### Maximum shift of a host atom and maximum atomic spin moment computed for a set of nitrogen vacancies in crystals that contain nitrogen

The table lists 7 nitrogen vacancies in crystals that contain nitrogen with their maximum shift of a host atom and maximum atomic spin moment. We calculated these values with r2SCAN, using VASP 6.6.1.

| crystal | crystal structure | defect | max. shift of a host atom (Å) | max. spin moment of an atom (μB) |
|---|---|---|---|---|
| LiH2N | I-4 | N vacancy, cell of 31 atoms | 1.26 | 0.1 |
| Al2Ga2InN5 | R3m | N vacancy (next to 3 Ga and 1 In), cell of 29 atoms | 0.24 | 0.1 |
| BeSiN2 | Pna2_1 | N vacancy (site 2 of 2), cell of 31 atoms | 0.20 | 0.2 |
| Zn4Si3GeN8 | P1 | N vacancy (site 2 of 8), cell of 31 atoms | 0.17 | 0.2 |
| ScAl5N6 | R3 | N vacancy (site 2 of 4), cell of 23 atoms | 0.14 | 0.3 |
| BN | wurtzite | N vacancy, cell of 47 atoms | 0.11 | 0.4 |
| ScAl2N3 | Cm | N vacancy (site 1 of 6), cell of 35 atoms | 0.10 | 0.2 |

Crystals with a larger maximum atomic spin moment tend to have a smaller maximum shift of a host atom. The trend is not strict. Compare the N vacancy in ScAl5N6 with the N vacancy in ScAl2N3. The maximum atomic spin moment is larger for the N vacancy in ScAl5N6 (0.3 μB against 0.2 μB). The maximum shift of a host atom is larger for the N vacancy in ScAl5N6 (0.14 Å against 0.10 Å). The N vacancy in LiH2N has the largest maximum shift of a host atom in the table, at 1.26 Å. The N vacancy in ScAl2N3 has the smallest, at 0.10 Å.